Change in volume per atom and density of states near the Fermi level for gallium-doped crystals

This page collects calculated change in volume per atom and density of states near the Fermi level for 10 gallium-doped crystals. The calculations used r2SCAN as implemented in VASP 6.6.1.

```
crystal  crystal structure                      defect  change in volume (%)  DOS within 0.4 eV of the Fermi level (states/eV per atom)
SrYPb6               Fm-3m  Ga-doped, cell of 32 atoms                 -1.11                                                       0.41
Ti2AlC            P6_3/mmc  Ga-doped, cell of 32 atoms                 -0.21                                                       0.36
Al4RuMo               Cmmm  Ga-doped, cell of 36 atoms                  0.02                                                       0.81
Al5Mo               P6_322  Ga-doped, cell of 36 atoms                  0.08                                                       0.19
AlAg                    Pm  Ga-doped, cell of 32 atoms                  0.14                                                       0.29
Al4Cu               I4/mmm  Ga-doped, cell of 25 atoms                  0.27                                                       0.30
Hf5Si3            P6_3/mcm  Ga-doped, cell of 32 atoms                  0.43                                                       0.44
SiC                   Imm2  Ga-doped, cell of 30 atoms                  0.90                                                       0.14
Ge5C                 I-4m2  Ga-doped, cell of 30 atoms                  3.59                                                       0.13
HfB2                P6/mmm  Ga-doped, cell of 24 atoms                  4.51                                                       0.09
```

Across the table the density of states near the Fermi level ranges from 0.09 states/eV per atom for Ga-doped HfB2 to 0.81 states/eV per atom for Ga-doped Al4RuMo. There is a general tendency for the change in volume per atom to be smaller in crystals where the density of states near the Fermi level is higher. Compare Ga-doped Hf5Si3 and Ga-doped Al5Mo: the density of states near the Fermi level of Ga-doped Hf5Si3 is higher (0.44 states/eV per atom against 0.19 states/eV per atom), while its change in volume per atom of 0.43 % is larger than the 0.08 % of Ga-doped Al5Mo.